Calculated density of states near the Fermi level and net spin moment per atom of films with (001) faces that contain cobalt

We calculated the density of states near the Fermi level and net spin moment per atom for 8 films with (001) faces that contain cobalt and collected the results in the table below. The method was WC, and the program was FLEUR. As a first step, done beforehand, the crystal structures had been relaxed with PBEsol.

| crystal | crystal structure | film | DOS within 0.2 eV of the Fermi level (states/eV per atom) | net moment per atom (μB) |
|---|---|---|---|---|
| Fe4Co(001) | I4/mmm | 14.1 Å | 1.082 | 2.373 |
| FeCo2(001) | – | 8 Å, Fe at the surface | 1.048 | 1.931 |
| Co(001) | fcc | 10.4 Å | 1.125 | 1.684 |
| Fe2Co4Rh3(001) | – | 12 Å, Fe at the surface | 1.585 | 1.572 |
| FeCo4Ru(001) | – | 8 Å, Ru at the surface | 1.157 | 1.451 |
| Co2Rh(001) | – | 12 Å, Co at the surface | 1.476 | 1.317 |
| CoAg(001) | – | 8 Å, Co at the surface | 1.679 | 0.945 |
| Co4Rh3Ru2(001) | – | 12 Å, Ru at the surface | 1.478 | 0.806 |

Of all the crystals, CoAg(001) had the highest density of states near the Fermi level (1.679 states/eV per atom), while FeCo2(001) had the lowest (1.048 states/eV per atom). The density of states near the Fermi level and the net spin moment per atom tended to move in opposite directions. Crystals whose density of states near the Fermi level was higher mostly had a net spin moment per atom that was smaller. The trend breaks for Fe2Co4Rh3(001) and Co2Rh(001). Although the density of states near the Fermi level of Fe2Co4Rh3(001) is higher (1.585 states/eV per atom, compared with 1.476 states/eV per atom for Co2Rh(001)), the net spin moment per atom of Fe2Co4Rh3(001) is larger (1.572 μB, compared with 1.317 μB).